The following table collects the mean nearest-neighbour distance, formation energy and minimum optical phonon frequency for 9 crystals that contain arsenic. Every entry comes from a calculation with SevenNet-0 in SevenNet.

```
crystal       structure  mean nearest-neighbour distance (Å)  formation energy (eV/atom)  min. optical phonon at Γ (cm⁻¹)
B2SbAs             P3m1                                2.138                       0.177                            104.4
AlGaAsN            P3m1                                2.052                      -0.265                             89.4
Ca2AsH3O6         P-62m                                1.469                      -1.668                             78.7
Al3Ga2As2P3          Cm                                2.399                      -0.522                             75.1
GaIn2As3           Imm2                                2.560                      -0.261                             58.5
BaCdAsF          P4/nmm                                2.750                      -1.872                             43.3
Al3In3Sb4As2         Cm                                2.646                      -0.193                             36.9
CaIn2AsP         P6_3mc                                2.753                      -0.602                             29.7
Bi4AsIO4           C2/m                                2.476                      -0.870                            -61.5
```

Comparing the columns, crystals with a higher minimum optical phonon frequency mostly have a smaller mean nearest-neighbour distance. A departure from this is found for BaCdAsF and Bi4AsIO4. Although the minimum optical phonon frequency of BaCdAsF is higher (43.3 cm⁻¹ versus -61.5 cm⁻¹), its mean nearest-neighbour distance is larger (2.750 Å versus 2.476 Å). The minimum optical phonon frequency ranges from -61.5 cm⁻¹ for Bi4AsIO4 up to 104.4 cm⁻¹ for B2SbAs. Before going on, check the phonon frequencies for negative values. A negative value here means the frequency is imaginary, and that in turn means the structure is not stable in this form.